## Exercise: maximum atomic spin moment and gap between filled and empty levels for point defects in crystals that contain oxygen

Below are 11 point defects in crystals that contain oxygen. For each one the maximum atomic spin moment and gap between filled and empty levels were calculated with PBE, using VASP 6.6.1. The structures used here come from an earlier relaxation with PBEsol.

| crystal | crystal structure | defect | max. spin moment of an atom (μB) | gap between filled and empty levels (eV) |
|---|---|---|---|---|
| LaYNb2O8 | C2 | La-on-Nb antisite (site 2 of 2), cell of 24 atoms | 0.31 | 0.000 |
| SrTiO3 | R3m | 25% V | 0.65 | 0.000 |
| Sc2GaInO6 | R3 | Sc vacancy (site 1 of 2), cell of 39 atoms | 0.43 | 0.123 |
| NaLiNb2O6 | R3 | Cl-doped, cell of 40 atoms | 0.37 | 0.502 |
| MnMoO4 | P2/c | Ga-doped, cell of 24 atoms | 4.08 | 0.000 |
| SnO2 | I4_1/amd | P-doped, cell of 30 atoms | 0.39 | 0.492 |
| V2O5 | Pmmn | V vacancy, cell of 27 atoms | 0.47 | 0.316 |
| HfO2 | rutile | 25% N | 0.52 | 0.017 |
| Na3VO4 | I-42m | Mo-doped, cell of 32 atoms | 0.59 | 0.341 |
| ZrSiO4 | I4_1/a | 12.5% N | 0.51 | 0.954 |
| ScNbGe2O8 | I-4 | Nb-on-Ge antisite (site 2 of 2), cell of 24 atoms | 0.37 | 0.000 |

The maximum atomic spin moment ranges from 0.31 μB for the La-on-Nb antisite in LaYNb2O8 to 4.08 μB for Ga-doped MnMoO4. Compare the maximum atomic spin moment with the gap between filled and empty levels. No clear pattern appears. A similar maximum atomic spin moment does not mean a similar gap between filled and empty levels. HfO2 with 25% N and ZrSiO4 with 12.5% N show this. Their maximum atomic spin moment values are 0.52 μB and 0.51 μB. Their gap between filled and empty levels values are 0.017 eV and 0.954 eV.